## Crystals of space group Cm: minimum direct gap, volume per atom and formation energy

The table lists the minimum direct gap, volume per atom and formation energy of 11 crystals of space group Cm, calculated with PBEsol in SIESTA 5.4.2.

| crystal | minimum direct gap (eV) | volume per atom (Å³) | formation energy (eV/atom) |
|---|---|---|---|
| Cd6Te3SeS2 | 0.54 | 29.9 | -0.44 |
| Al4SbAs3 | 1.13 | 24.7 | -0.35 |
| Al4GaAs5 | 1.56 | 23.3 | -0.43 |
| Ga4InAs2P3 | 0.88 | 22.5 | -0.32 |
| Si3Ge3SnC | 0.27 | 19.6 | 0.17 |
| Cs2IBrO6 | 2.29 | 18.6 | -1.02 |
| Zr2SnPb3O9 | 2.86 | 14.3 | -2.31 |
| Ti2SnPb3O9 | 2.58 | 12.8 | -2.22 |
| HfTi3O8 | 2.98 | 12.5 | -3.40 |
| Na3TaNb2O9 | 2.25 | 12.3 | -2.75 |
| Li3TaNb2O9 | 2.84 | 12.3 | -2.73 |

There is a tendency for the minimum direct gap to be smaller when the formation energy is higher. Al4SbAs3 and Cd6Te3SeS2 run counter to this tendency. The formation energy of Al4SbAs3 (-0.35 eV/atom) exceeds that of Cd6Te3SeS2 (-0.44 eV/atom), whereas the minimum direct gap of Al4SbAs3 (1.13 eV) is larger than that of Cd6Te3SeS2 (0.54 eV).